**Computed longitudinal speed of sound, Young's modulus, bulk modulus and maximum zone-centre phonon frequency without LO shift for crystals that contain magnesium**

Using PET-OMat-S as implemented in UPET 0.3.1, we obtain the longitudinal speed of sound, Young's modulus, bulk modulus and maximum zone-centre phonon frequency without LO shift of 20 crystals that contain magnesium, shown in the table.

```
crystal      structure  longitudinal speed of sound (km/s)  Young's modulus (GPa)  bulk modulus (GPa)  max. phonon at Γ, no LO shift (cm⁻¹)
MgHg4S5          I-4m2                                3.41                     46                50.1                                327.74
Mg3Zn2CdTe6       P3m1                                3.52                     38                36.6                                271.31
MgCuS2           P-4m2                                5.09                     32                65.4                                335.91
MgCdCo2O4         P3m1                                5.36                     70               108.0                                573.17
Ba4MgZnAs4        I222                                3.50                     46                35.9                                262.82
Mg3ZnSe4         Pm-3m                                4.90                     96                58.2                                212.36
Mg3Zn2CdS6        P3m1                                5.30                     59                57.8                                386.04
NaMgVO4           Cmcm                                6.67                    107                82.3                                898.90
Mg3Te2Se          Immm                                4.54                     82                49.5                                219.62
MgSnTe2           R-3m                                3.65                     59                42.3                                190.24
MgCdCuO3          Cmcm                                5.33                     95               107.5                                591.33
MgZn3Se4         P-4m2                                4.31                     62                52.6                                318.64
MgNiTe4         P2_1/c                                3.56                     58                51.0                                239.36
MgTa2O6           Cmmm                                6.25                    227               176.4                                855.67
MgZnFeNi          Pmm2                                4.78                     98                93.7                                329.64
Mg2CdCoO4           Pm                                5.93                     94               109.2                                567.95
Mg2TiGeO6           R3                                7.97                    210               161.5                                677.13
Mg5Co9As7          P-6                                5.24                    112               125.2                                314.83
Mg2HgTe2S         P3m1                                3.48                     38                38.5                                332.19
Na3YMgSe4        P-43m                                3.83                     19                36.8                                269.47
```

The bulk modulus and the longitudinal speed of sound follow a common tendency, with a higher bulk modulus generally going with a higher longitudinal speed of sound. Mg5Co9As7 departs from this trend: its bulk modulus is higher than that of NaMgVO4 (125.2 GPa against 82.3 GPa), yet its longitudinal speed of sound is lower (5.24 km/s against 6.67 km/s). Of all crystals listed, MgTa2O6 shows the highest bulk modulus, at 176.4 GPa, while Ba4MgZnAs4 shows the lowest, at 35.9 GPa. Some of these crystals exist only on paper, and calculations of this kind do not tell whether the others can be made.